**Results for crystals that contain calcium: band gaps**

We calculated band gaps for 11 crystals that contain calcium with G0W0@PBE in VASP 6.6.1, and the results are collected in the table below. The geometries were taken as relaxed with PBE, a different method from the one used for these results. The mean atomic mass column is worked out from the formula and is not an output of the calculations.

| crystal | structure | mean atomic mass (u) | band gap (eV) |
|---|---|---|---|
| CaHgGeSe3 | P-6 | 91.7 | 1.5 |
| SrCaSi | Pnma | 51.9 | 0.9 |
| Ca3SbN | Pm-3m | 51.2 | 1.1 |
| CaCdF4 | P4/mmm | 38.1 | 6.9 |
| BaCaTi2O6 | Pmm2 | 36.9 | 3.8 |
| CaS | P6_3/mmc | 36.1 | 4.4 |
| Ca2ZrTiO6 | C2/m | 31.5 | 4.4 |
| Ca2ZrTiO6 | Fm-3m | 31.5 | 4.0 |
| CaO | rock salt | 28.0 | 6.0 |
| CaTiO3 | R3m | 27.2 | 4.1 |
| CaCO3 | Ama2 | 20.0 | 7.3 |

In most cases a higher mean atomic mass goes along with a smaller band gap. The trend breaks for CaCdF4 and CaTiO3. With 38.1 u against 27.2 u, the mean atomic mass of CaCdF4 is higher, while its band gap of 6.9 eV is larger than the 4.1 eV of CaTiO3. CaCO3 comes out on top for band gap with 7.3 eV, while SrCaSi sits at the bottom with 0.9 eV. These results say nothing about whether each crystal can be made. A few of them exist only on paper.